Table of electron affinity, ionisation energy, surface energy and mean nearest-neighbour distance for films with (001) faces that contain tellurium

This memo covers 7 films with (001) faces that contain tellurium. For each one the table gives the electron affinity, ionisation energy, surface energy and mean nearest-neighbour distance, calculated with PBEsol in the unnamed code.

```
crystal,crystal structure,film,electron affinity (eV),ionisation energy (eV),surface energy (J/m²),mean nearest-neighbour distance (Å)
Pb2TeSe(001),C2/m,21.8 Å,3.661,4.08,0.4,3.026
GeTe(001),P4/nmm,4.4 Å,4.010,4.37,0.3,2.756
Sr5TeSe4(001),I4/m,9.4 Å,2.449,4.51,0.4,3.077
PbTe(001),rock salt,19.3 Å,3.721,4.64,0.2,3.095
FeSbTe(001),P2_1/c,17.6 Å,4.539,4.67,0.9,2.472
RhAsTe(001),P2_13,6.2 Å,4.550,4.86,1.0,2.447
Te11Se(001),C2,5.9 Å,4.947,5.36,0.3,2.927
```

I see a tendency for the electron affinity to follow the ionisation energy: where the ionisation energy is higher, the electron affinity is mostly larger too. Not every crystal fits. Compared with Pb2TeSe(001), Sr5TeSe4(001) has a higher ionisation energy (4.51 eV versus 4.08 eV) but a smaller electron affinity (2.449 eV versus 3.661 eV). No crystal in the table exceeds Te11Se(001) in ionisation energy (5.36 eV), and none falls below Pb2TeSe(001) (4.08 eV).